### Crystals that contain scandium: minimum direct gaps

The table lists the minimum direct gaps of 18 crystals that contain scandium, calculated with G0W0@PBE in VASP. The structures had been relaxed beforehand with PBE+D3(BJ). Mean atomic masses come from the chemical formulas, not from the calculations.

\begin{tabular}{lrr}
\hline
crystal & minimum direct gap (eV) & mean atomic mass (u) \\
\hline
ScAlO3 (P3m1) & 5.43 & 24.0 \\
ScAlO3 (R3m) & 4.81 & 24.0 \\
ScGaO3 (P3m1) & 3.21 & 32.5 \\
YScO3 (P3m1) & 5.94 & 36.4 \\
ScCl3 (R-3) & 6.67 & 37.8 \\
ScGaCl6 (R3) & 5.85 & 40.9 \\
ScInO3 (P3m1) & 2.12 & 41.6 \\
YScCl6 (R3) & 7.15 & 43.3 \\
LiScBr4 (Cmmm) & 4.57 & 61.9 \\
ScAuCl4 (C2/m) & 3.17 & 64.0 \\
ScVAs2Br2 (Pm) & 1.01 & 67.6 \\
Sc2Te2Se (R3m) & 2.26 & 84.8 \\
ScAsTe2Se (R3m) & 0.46 & 90.8 \\
Sc2Te3 (R-3m) & 1.94 & 94.5 \\
ScSb3Te4Se2 (Pm) & 0.90 & 107.9 \\
ScBiTeSe2 (R3m) & 1.09 & 107.9 \\
ScBiTe2S (R3m) & 0.90 & 108.2 \\
ScBiTe2Se (R3m) & 0.90 & 117.6 \\
\hline
\end{tabular}

The largest minimum direct gap in the table belongs to YScCl6 (7.15 eV), the smallest to ScAsTe2Se (0.46 eV). As the minimum direct gap rises, the mean atomic mass mostly drops, though not in every case. Compare YScCl6 and ScAlO3 (R3m): YScCl6 has the larger minimum direct gap, 7.15 eV against 4.81 eV, yet its mean atomic mass of 43.3 u is higher than the 24.0 u found for ScAlO3 (R3m). Taken as a group, the 7 crystals that contain tellurium have a mean minimum direct gap of 1.21 eV, while the others have one of 4.54 eV.